# Table of distance to the site's neighbours and change in volume per atom: hafnium-doped crystals

Calculated with PBEsol in VASP 6.6.1, the distance to the site's neighbours and change in volume per atom of 13 hafnium-doped crystals are collected in the table below.

| crystal | crystal structure | defect | mean distance to neighbours (Å) | change in volume (%) |
|---|---|---|---|---|
| TiNiSi2 | Pmmm | Hf-doped, cell of 32 atoms | 2.69 | 1.6 |
| Al2InP3 | Cm | Hf-doped, cell of 36 atoms | 2.50 | -0.1 |
| ZnCu | CsCl type | Hf-doped, cell of 32 atoms | 2.63 | 2.6 |
| ZrTi2Pb3O9 | Pm | Hf-doped, cell of 30 atoms | 2.04 | 1.6 |
| Zr2CN | P4/mmm | Hf-doped, cell of 32 atoms | 2.28 | -0.3 |
| Ce2YO3 | P-3m1 | Hf-doped, cell of 24 atoms | 2.20 | -1.6 |
| Y4As2S3 | P-6m2 | Hf-doped, cell of 27 atoms | 2.46 | -1.9 |
| TiTaAl6 | P4/mmm | Hf-doped, cell of 32 atoms | 2.85 | 1.0 |
| YRu2Si2 | I4/mmm | Hf-doped, cell of 25 atoms | 3.17 | -1.6 |
| Ti3Pt | Pm-3n | Hf-doped, cell of 32 atoms | 2.93 | 1.0 |
| ZrTaC2 | R-3m | Hf-doped, cell of 28 atoms | 2.27 | 0.8 |
| ZrTaN2 | P-6m2 | Hf-doped, cell of 36 atoms | 2.25 | -0.2 |
| TiO2 | I4_1/amd | Hf-doped, −1% biaxial strain in the (001) plane, cell of 30 atoms | 2.04 | 1.9 |

Split by whether they contain oxygen, the crystals differ in mean distance to the site's neighbours: 2.09 Å for those 3, 2.60 Å for the others. Across the table, the distance to the site's neighbours says little about the change in volume per atom.